Table contents: minimum optical phonon frequency, formation energy and density of 6 crystals of space group Pmm2 that contain oxygen, from MACE-MPA-0 calculations performed with MACE.

```
crystal      min. optical phonon at Γ (cm⁻¹)  formation energy (eV/atom)  density (g/cm³)
Ba3Sn4PbO12                           -80.98                       -2.13             7.37
LiLaSn2O6                             -29.98                       -2.25             5.84
Sr2ZrRuO6                             -79.23                       -2.62             5.58
Ca2ScTaO6                              66.99                       -3.23             4.90
Ba2ScTaO6                             -91.12                       -3.28             6.81
Sr2ScTaO6                             -56.06                       -3.30             6.00
```

Crystals with a higher minimum optical phonon frequency tend to have a lower density. Ba3Sn4PbO12 deviates from this trend: its minimum optical phonon frequency (-80.98 cm⁻¹) exceeds that of Ba2ScTaO6 (-91.12 cm⁻¹), yet its density (7.37 g/cm³) is higher than that of Ba2ScTaO6 (6.81 g/cm³). The highest minimum optical phonon frequency is found for Ca2ScTaO6, the lowest minimum optical phonon frequency for Ba2ScTaO6. For Ca2ScTaO6 66.99 cm⁻¹, Sr2ScTaO6 -56.06 cm⁻¹, Ba2ScTaO6 -91.12 cm⁻¹, where a single element is replaced by its heavier homologue, the minimum optical phonon frequency falls at every step. In the table, imaginary phonon frequencies are given as negative values. Their presence shows that the structure is not stable in this configuration. The synthesisability of these crystals is outside the scope of such calculations. Some have not been prepared and are known only theoretically.